In the following table, 9 crystals that contain nitrogen are compared by their minimum optical phonon frequency, density of states near the Fermi level and maximum zone-centre phonon frequency without LO shift. These values come from calculations with PBEsol in VASP.

| crystal | structure | min. optical phonon at Γ (cm⁻¹) | DOS within 0.2 eV of the Fermi level (states/eV per atom) | max. phonon at Γ, no LO shift (cm⁻¹) |
|---|---|---|---|---|
| Ti2TaWN2 | P4mm | 78.1 | 0.780 | 592.20 |
| AlGaSbN | Pmm2 | 99.1 | 0.307 | 709.88 |
| Gd3InN | Pm-3m | 97.0 | 0.540 | 368.93 |
| Ca2N | R-3m | 171.2 | 0.301 | 407.61 |
| InBN2 | Cm | 82.8 | 0.031 | 1041.66 |
| Ti2NbCN2 | I4mm | 186.9 | 0.312 | 669.24 |
| MoSiN2 | P4/mmm | −383.7 | 0.563 | 473.93 |
| ZrHfN2 | P4/mmm | 177.6 | 0.307 | 526.09 |
| Li5TiAs2N | P4/mmm | 77.5 | 0.154 | 662.75 |

The minimum optical phonon frequency ranges from −383.7 cm⁻¹ for MoSiN2 up to 186.9 cm⁻¹ for Ti2NbCN2. In this table, there is no clear relation between the density of states near the Fermi level and the minimum optical phonon frequency.

A negative entry in the phonon table should be read as an imaginary frequency. Its presence tells us that this form of the structure is not stable.